Computed densities of states near the Fermi level for crystals that contain indium

Using FLEUR at the PBEsol level, I obtained the densities of states near the Fermi level for 12 crystals that contain indium, as tabulated below. All structures were relaxed with PBE prior to the calculations reported here. The column of mean atomic masses reflects only the composition given by each formula, not the calculations.

\begin{tabular}{lrrr}
\hline
crystal & structure & mean atomic mass (u) & DOS within 0.2 eV of the Fermi level (states/eV per atom) \\
\hline
InSbAsP & Pmm2 & 85.62 & 0.20 \\
SrAl2In2 & Imm2 & 74.24 & 0.27 \\
Li2LaIn & Heusler & 66.90 & 0.29 \\
InAuS2 & C2/m & 93.98 & 0.30 \\
Li2InPt & F-43m & 80.95 & 0.36 \\
InAu & Cmmm & 155.89 & 0.37 \\
In3Ni2 & P-3m1 & 92.37 & 0.37 \\
InAu & P4/mmm & 155.89 & 0.42 \\
LiInSnSb2 & P-4m2 & 96.80 & 0.42 \\
InAu & CsCl type & 155.89 & 0.43 \\
InSn & Cmme & 116.76 & 0.47 \\
In2Bi & cubic Laves & 146.21 & 0.62 \\
\hline
\end{tabular}

Crystals with a higher density of states near the Fermi level tend to have a higher mean atomic mass as well. An exception: InSn has a higher density of states near the Fermi level than InAu (Cmmm) (0.47 states/eV per atom against 0.37 states/eV per atom), yet its mean atomic mass of 116.76 u is lower than the 155.89 u of InAu (Cmmm). I find the highest density of states near the Fermi level for In2Bi and the lowest for InSbAsP, at 0.62 states/eV per atom and 0.20 states/eV per atom respectively.